Results for point defects in crystals that contain oxygen: maximum atomic spin moment and gap between filled and empty levels

The table lists 12 point defects in crystals that contain oxygen with their maximum atomic spin moment and gap between filled and empty levels, all calculated with HSE06 in the unnamed plane-wave code. These values rest on structures relaxed earlier with PBEsol.

\begin{tabular}{lrrrr}
\hline
crystal & crystal structure & defect & max. spin moment of an atom (μB) & gap between filled and empty levels (eV) \\
\hline
ZrO2 & P4\_2/nmc & Mn-doped, cell of 24 atoms & 2.81 & 3.47 \\
AlPO4 & I-4 & P vacancy, −1.5\% biaxial strain in the (001) plane, cell of 47 atoms & 1.05 & 2.96 \\
BaTiO3 & Pmm2 & N-doped, +0.8\% biaxial strain in the (100) plane, cell of 40 atoms & 0.61 & 2.00 \\
Mg3Zn2HgO6 & C2 & N-doped, cell of 36 atoms & 0.55 & 1.82 \\
MgZnO2 & R-3m & 25\% Au, −1.5\% biaxial strain in the (0001) plane & 0.52 & 1.74 \\
MgZnSi2O6 & R3 & Sb-doped, cell of 40 atoms & 0.16 & 1.20 \\
Ca3SiO5 & R3m & Ca vacancy (site 1 of 3), cell of 26 atoms & 0.79 & 0.87 \\
AlGaO3 & R-3 & Ga vacancy, cell of 39 atoms & 0.61 & 0.59 \\
HfTiO4 & P2\_1 & Ti vacancy, cell of 23 atoms & 0.86 & 0.49 \\
WMoO6 & P4mm & Nb-doped, cell of 32 atoms & 0.10 & 0.00 \\
Mg2SiO4 & P-3m1 & 12.5\% Na & 0.15 & 0.00 \\
SrTiO3 & I4/mcm & Na-doped, cell of 40 atoms & 0.06 & 0.00 \\
\hline
\end{tabular}

- On the whole, the maximum atomic spin moment rises with the gap between filled and empty levels: where the gap between filled and empty levels is larger, the maximum atomic spin moment tends to be larger too.
- One case against the tendency: N-doped Mg3Zn2HgO6 has a gap between filled and empty levels of 1.82 eV and the Ti vacancy in HfTiO4 one of 0.49 eV, but the maximum atomic spin moment of N-doped Mg3Zn2HgO6 (0.55 μB) is smaller than that of the Ti vacancy in HfTiO4 (0.86 μB).
- The same holds for MgZnO2 with 25% Au against the Ga vacancy in AlGaO3. With 1.74 eV, the gap between filled and empty levels of MgZnO2 with 25% Au is larger than that of the Ga vacancy in AlGaO3 (0.59 eV), and still the maximum atomic spin moment of MgZnO2 with 25% Au, 0.52 μB, is smaller than that of the Ga vacancy in AlGaO3, 0.61 μB.